**Computed ionisation energy, electron affinity and band gap of selected films that contain indium**

This file covers 15 films that contain indium. Their ionisation energy, electron affinity and band gap are results of calculations with LDA in GPAW, not measured values. Prior to these calculations, all structures had been relaxed using PBE.

| crystal | crystal structure | film | ionisation energy (eV) | electron affinity (eV) | band gap (eV) |
|---|---|---|---|---|---|
| GaIn2As3(100) | Imm2 | 8.5 Å | 5.135 | 4.4 | 0.764 |
| ScInS3(010) | Cm | 7.6 Å | 6.509 | 5.2 | 1.297 |
| CuInS2(110) | I-42d | 9.9 Å | 5.392 | 4.9 | 0.529 |
| GaInAsP(11-20) | R3m | 8.3 Å | 5.263 | 4.1 | 1.165 |
| AlInS3(10-10) | R-3 | 5.5 Å | 6.549 | 5.0 | 1.594 |
| ScInN2(001) | – | 9 Å, In at the surface | 4.351 | 4.0 | 0.302 |
| AgInTe2(11-20) | R3m | 9.3 Å | 5.143 | 4.7 | 0.441 |
| AlGaInAs3(11-20) | P3m1 | 4.2 Å | 5.425 | 3.7 | 1.715 |
| YScInN3(110) | – | 10 Å, Y at the surface | 4.078 | 3.4 | 0.691 |
| InP(110) | zinc blende | 10.5 Å | 5.311 | 4.4 | 0.956 |
| In2B2P3N(11-20) | – | 7 Å, N at the surface | 4.905 | 4.2 | 0.752 |
| In3SbP2(11-20) | P3m1 | 4.4 Å | 5.396 | 3.9 | 1.451 |
| GaInSb2(11-20) | R3m | 4.5 Å | 4.897 | 3.9 | 1.006 |
| InSb(110) | zinc blende | 7.0 Å | 4.834 | 4.6 | 0.282 |
| In6BiSb3P2(11-20) | – | 7 Å, P at the surface | 5.033 | 4.7 | 0.367 |

Within the table, the ionisation energy is highest for AlInS3(10-10), at 6.549 eV, and lowest for YScInN3(110), at 4.078 eV. In general, a larger band gap is accompanied by a higher ionisation energy, with some exceptions. One case that departs from this is GaInSb2(11-20), whose band gap of 1.006 eV exceeds the 0.529 eV of CuInS2(110), while its ionisation energy of 4.897 eV is lower than the 5.392 eV of CuInS2(110). The mean ionisation energy is 6.150 eV for the 3 crystals that contain sulfur and 4.981 eV for the rest of the table.